### Ionisation energy, band gap and electron affinity for a set of films that contain selenium

Here are calculated values for 15 films that contain selenium, covering ionisation energy, band gap and electron affinity, obtained with LDA using SIESTA 5.4.2. The crystal structures were relaxed beforehand with PBEsol.

```
crystal             crystal structure    film  ionisation energy (eV)  band gap (eV)  electron affinity (eV)
MgSe(10-10)                  wurtzite   3.7 Å                   6.254          3.157                     3.1
ZnCdSeS(11-20)                   P3m1   4.0 Å                   6.229          2.804                     3.4
Zn3BeSeS3(11-20)                  R3m   7.5 Å                   6.141          2.895                     3.2
Zn2SeS(11-20)                     R3m   3.9 Å                   6.074          3.088                     3.0
Zn2Cd3Se2S3(11-20)                R3m   6.1 Å                   6.053          1.951                     4.1
ZnCdSe2(010)                       Cm   8.3 Å                   5.959          1.852                     4.1
Cd3Hg2Se5(100)                  I-4m2   4.3 Å                   5.848          1.731                     4.1
BaTiAg2Se4(001)                  I222   8.4 Å                   5.610          1.082                     4.5
Cd2TeSe(11-20)                   P3m1  11.1 Å                   5.556          1.327                     4.2
Ga2Se3(010)                        Cc  11.7 Å                   5.494          1.235                     4.3
Hg4TeSeS2(010)                     Cm   8.6 Å                   5.393          0.937                     4.5
CdPb2SeS2(10-10)                P-3m1   7.1 Å                   5.236          1.034                     4.2
Rb2CaHfSe4(010)                  C2/m   4.0 Å                   5.112          2.445                     2.7
InTlSe2(101)                   I4/mcm   7.8 Å                   5.045          1.277                     3.8
GeSnSeS(11-20)                    R3m   4.0 Å                   4.939          1.028                     3.9
```

On the whole, a larger electron affinity goes along with a smaller band gap in this set. The trend breaks for Cd2TeSe(11-20) relative to GeSnSeS(11-20), where a larger electron affinity (4.2 eV rather than 3.9 eV) comes with a band gap that is larger, namely 1.327 eV rather than 1.028 eV.